## Table of formation energy and minimum direct gap, crystals of space group Amm2

Calculated values of formation energy and minimum direct gap for 7 crystals of space group Amm2 follow. Method: PBE. Program: CP2K. The mean atomic mass is not a calculated result. It follows from the formula.

```json
[
  {"crystal": "VGe2SbO6", "mean atomic mass (u)": 41.40, "formation energy (eV/atom)": -1.43, "minimum direct gap (eV)": 1.640},
  {"crystal": "SrZrO3", "mean atomic mass (u)": 45.37, "formation energy (eV/atom)": -3.25, "minimum direct gap (eV)": 3.755},
  {"crystal": "Sr2ZrSnO6", "mean atomic mass (u)": 48.12, "formation energy (eV/atom)": -2.66, "minimum direct gap (eV)": 2.581},
  {"crystal": "VSn2SbO6", "mean atomic mass (u)": 50.61, "formation energy (eV/atom)": -1.51, "minimum direct gap (eV)": 1.268},
  {"crystal": "Zr2AlTlO6", "mean atomic mass (u)": 50.98, "formation energy (eV/atom)": -2.63, "minimum direct gap (eV)": 3.183},
  {"crystal": "VPb2SbO6", "mean atomic mass (u)": 68.31, "formation energy (eV/atom)": -1.57, "minimum direct gap (eV)": 1.610},
  {"crystal": "Cs5LiS6", "mean atomic mass (u)": 71.99, "formation energy (eV/atom)": -0.86, "minimum direct gap (eV)": 1.415}
]
```

- A higher formation energy mostly goes with a smaller minimum direct gap in this table.
- Compare VGe2SbO6 and VSn2SbO6: formation energy -1.43 eV/atom against -1.51 eV/atom, minimum direct gap 1.640 eV against 1.268 eV. Despite the higher formation energy, VGe2SbO6 has the larger minimum direct gap.
- Along VGe2SbO6 1.640 eV, VSn2SbO6 1.268 eV, VPb2SbO6 1.610 eV, one element moves down its group, and the minimum direct gap goes up at some steps and down at others.